The table lists the longitudinal speed of sound and shear modulus of 18 crystals of three elements, calculated with PET-OMat-S in UPET.

| crystal | structure | longitudinal speed of sound (km/s) | shear modulus (GPa) |
|---|---|---|---|
| B5As2N3 | Imm2 | 9.4 | 163.8 |
| HfTi5N6 | P2/m | 8.2 | 150.6 |
| TaVC2 | Imm2 | 6.8 | 137.0 |
| HfVN2 | P-6 | 6.5 | 125.1 |
| Co2RhRu | C2/m | 5.7 | 122.2 |
| CoNiB | Ima2 | 7.0 | 104.7 |
| ScInN2 | Pmmn | 7.0 | 100.9 |
| HfMoSi | Ima2 | 5.3 | 82.5 |
| Ta3GeN | Cmcm | 4.8 | 79.0 |
| Ga3In4N7 | R3m | 5.9 | 67.5 |
| Cr3Mo3Sn2 | R32 | 5.0 | 66.1 |
| YCdGe | P6_3/mmc | 3.9 | 28.8 |
| Pb2SeS | C2/m | 3.3 | 24.5 |
| Cd4SeS3 | P-43m | 3.9 | 17.3 |
| Hg3Te2S | P3m1 | 2.7 | 13.0 |
| RbGeBr3 | cubic perovskite | 3.1 | 10.9 |
| Na3AuCl4 | I4/mmm | 3.4 | 10.0 |
| LiAgSe | P2_1 | 2.8 | 7.8 |

The longitudinal speed of sound is highest for B5As2N3, at 9.4 km/s, and lowest for Hg3Te2S, at 2.7 km/s. The shear modulus and the longitudinal speed of sound tend to rise together. Where the shear modulus is higher, the longitudinal speed of sound is mostly higher. HfVN2 departs from the tendency relative to ScInN2: a higher shear modulus (125.1 GPa against 100.9 GPa) with a lower longitudinal speed of sound (6.5 km/s against 7.0 km/s). Averaged over the 6 crystals that contain nitrogen, the longitudinal speed of sound is 7.0 km/s. Over the remaining crystals it is 4.4 km/s.